**Density of states near the Fermi level and Fermi velocity of crystals of space group R-3m**

For 6 crystals of space group R-3m, density of states near the Fermi level and Fermi velocity as calculated with PBEsol+D3(BJ) using GPAW 26.7.0. The structures used had been relaxed with PBEsol. Mean atomic mass: from the formula, not from the calculations.

```
crystal  DOS within 0.2 eV of the Fermi level (states/eV per atom)  mean Fermi velocity (×10⁵ m/s)  mean atomic mass (u)
Lu2BiP                                                         0.3                            5.57                147.47
MgCuO2                                                         0.8                            1.36                 29.96
InCuSe2                                                        0.5                            4.94                 84.08
InAgSe2                                                        0.4                            4.73                 95.16
InAuSe2                                                        0.5                            6.43                117.43
Lu2BiSb                                                        0.2                            7.53                170.17
```

Crystals with a higher mean atomic mass mostly have a lower density of states near the Fermi level. InAuSe2 and InAgSe2 go against this. InAuSe2 has the higher mean atomic mass (117.43 u against 95.16 u) but a higher density of states near the Fermi level (0.5 states/eV per atom against 0.4 states/eV per atom).